This entry gives maximum gap near the Fermi level and substitution energy for 9 tellurium-doped crystals. The values come from PBE+D3(BJ) calculations in GPAW.

| crystal | crystal structure | defect | max. gap near the Fermi level (eV) | substitution energy (eV) |
|---|---|---|---|---|
| Se | P3_221 | Te-doped, cell of 27 atoms | 0.292 | 0.020 |
| ZrS2 | CdI2 type | Te-doped, cell of 27 atoms | 0.456 | 1.367 |
| MoSeS | P-6m2 | Te-doped, cell of 24 atoms | 0.644 | 1.098 |
| W2SeS3 | P3m1 | Te-doped, cell of 24 atoms | 0.693 | 1.471 |
| Sn3SeS5 | P3m1 | Te-doped, cell of 36 atoms | 0.754 | 0.925 |
| Sb4Se3S3 | Pmc2_1 | Te-doped, cell of 40 atoms | 0.835 | 0.443 |
| MgCdI2Br2 | Pmm2 | Te-doped, cell of 24 atoms | 1.514 | 1.955 |
| CdI2 | P6_3mc | Te-doped, cell of 24 atoms | 1.618 | 2.049 |
| MgBr2 | CdI2 type | Te-doped, −0.5% biaxial strain in the (0001) plane, cell of 27 atoms | 3.168 | 3.368 |

Maximum gap near the Fermi level and substitution energy tend to rise together. Where the maximum gap near the Fermi level is larger, the substitution energy is mostly higher. An example that breaks the trend is Te-doped Sb4Se3S3, whose maximum gap near the Fermi level of 0.835 eV is larger than the 0.456 eV of Te-doped ZrS2, but whose substitution energy of 0.443 eV is lower than the 1.367 eV of Te-doped ZrS2. The energies listed assume neutral defects and the pure elements as the source and sink of atoms.